# Results for crystals that contain oxygen: maximum atomic spin moment, band gap and volume per atom

The table lists maximum atomic spin moment, band gap and volume per atom for 9 crystals that contain oxygen. We compute all values with r2SCAN in the unnamed plane-wave code.

| crystal | max. spin moment of an atom (μB) | band gap (eV) | volume per atom (Å³) |
|---|---|---|---|
| HfVO4 (Cmmm) | 0.82 | 0.3 | 11.174 |
| HfV3O8 (Pm) | 0.78 | 0.3 | 16.493 |
| LaMnPO (P4/nmm) | 3.72 | 1.0 | 18.218 |
| Ba2ZrRuO6 (P4/mmm) | 1.19 | 0.0 | 13.912 |
| YTiAl2O6 (I-42m) | 0.75 | 0.6 | 9.557 |
| MnNi6O8 (Fm-3m) | 2.53 | 1.0 | 9.667 |
| Sr2GaOsO6 (Fm-3m) | 1.35 | 0.7 | 11.998 |
| SrMnTeO6 (P312) | 2.64 | 2.3 | 13.450 |
| Ba2InOsO6 (Fm-3m) | 1.37 | 1.0 | 13.970 |

The band gap is largest for SrMnTeO6 (2.3 eV) and smallest for Ba2ZrRuO6 (0.0 eV). The table shows the band gap mostly following the maximum atomic spin moment: larger maximum atomic spin moment, larger band gap. Compare Ba2ZrRuO6 with YTiAl2O6: the maximum atomic spin moment of Ba2ZrRuO6 is larger (1.19 μB against 0.75 μB), and still its band gap is smaller, at 0.0 eV against 0.6 eV. The 3 crystals that contain manganese have a mean band gap of 1.4 eV. The others average 0.5 eV.

Whether each of these crystals can actually be made does not follow from the calculations, and some are known only on paper.